**Crystals of space group R3m: elastic constant C44 and Debye temperature**

We take 14 crystals of space group R3m and compare their elastic constant C44 and Debye temperature, calculated with MACE-MPA-0 using MACE.

```
crystal,C44 (GPa),elastic Debye temperature (K)
HfTi2V2N5,143.2,611.5
SrTiO3,44.5,515.8
Sc3PO7,48.5,465.9
LaScCO,57.9,439.3
Cu4PbP10,27.1,303.1
YAsO3,18.1,301.1
VWC2,27.4,275.4
Si6SnPb,22.0,272.0
CdCoO2,11.5,265.9
Zn5Te2SeS2,18.8,241.9
Zn2TeS,18.4,237.6
CuSeCN,4.3,206.0
DyTlTeSe,20.3,169.8
ZnRuAs2,9.1,132.5
```

Crystals with a higher elastic constant C44 tend to have a higher Debye temperature as well, though not in every case. Take DyTlTeSe and CdCoO2: the elastic constant C44 is higher for DyTlTeSe (20.3 GPa against 11.5 GPa), but the Debye temperature is lower (169.8 K against 265.9 K). Looking at elastic constant C44, the range runs from 4.3 GPa for CuSeCN up to 143.2 GPa for HfTi2V2N5.